### Maximum gap near the Fermi level and maximum atomic spin moment of point defects in crystals that contain manganese from calculation

Collected here are the maximum gap near the Fermi level and maximum atomic spin moment of 6 point defects in crystals that contain manganese. None of the values is taken from experiment, since each was obtained in a PBEsol+U calculation with VASP. All calculations start from crystal structures that had been relaxed beforehand with PBEsol.

```
crystal,crystal structure,defect,max. gap near the Fermi level (eV),max. spin moment of an atom (μB)
MnFeC2O6,R-3,"Ga-doped, cell of 40 atoms",1.558,4.66
Mn2O3,Ia-3,"Mn vacancy (site 1 of 2), cell of 39 atoms",0.317,3.93
MnS,R-3m,"S vacancy, cell of 27 atoms",1.280,4.47
Li2MnO3,C2/m,"Mn vacancy, cell of 35 atoms",1.640,2.95
Mn2SeS,R-3m,"Se vacancy, cell of 27 atoms",1.683,4.41
MnGeO3,R-3,"Bi-doped, cell of 40 atoms",1.592,4.60
```

Comparing the maximum atomic spin moment with the maximum gap near the Fermi level, we find no consistent pattern in these data. The calculated maximum gap near the Fermi level reaches its largest value for the Se vacancy in Mn2SeS, namely 1.683 eV, and its smallest for the Mn vacancy in Mn2O3, namely 0.317 eV.